Crystals that contain arsenic: calculated effective hole mass and Debye temperature

This screening covered 8 crystals that contain arsenic. Their effective hole mass and Debye temperature were computed with r2SCAN in the unnamed plane-wave code and are collected in the table. The mean atomic mass column needs no calculation, since it is fixed by the formula of each crystal.

| crystal | structure | hole mass (mₑ) | elastic Debye temperature (K) | mean atomic mass (u) |
|---|---|---|---|---|
| Ba8As4H2O | I4/mmm | 0.44 | 211.38 | 94.42 |
| LiGa3As2Se2 | P-4m2 | 0.29 | 290.13 | 65.49 |
| ZnAl2SiAs4 | I-42m | 0.26 | 391.54 | 55.89 |
| ZnAlGaSiAs4 | I-4 | 0.22 | 377.18 | 61.23 |
| Zn2SiGeAs4 | I-4 | 0.16 | 357.32 | 66.40 |
| Ga4SbAsP2 | Pm | 0.14 | 360.88 | 67.19 |
| Cd2SiGeAs4 | I-4 | 0.11 | 284.34 | 78.15 |
| In4As3P | Pm | 0.08 | 258.71 | 89.38 |

The Debye temperature ranges from 211.38 K for Ba8As4H2O to 391.54 K for ZnAl2SiAs4. On the whole, the higher the mean atomic mass, the lower the Debye temperature. The rule does not hold for every pair. Although Ga4SbAsP2 has the higher mean atomic mass (67.19 u, compared with 65.49 u for LiGa3As2Se2), its Debye temperature of 360.88 K is higher than the 290.13 K of LiGa3As2Se2.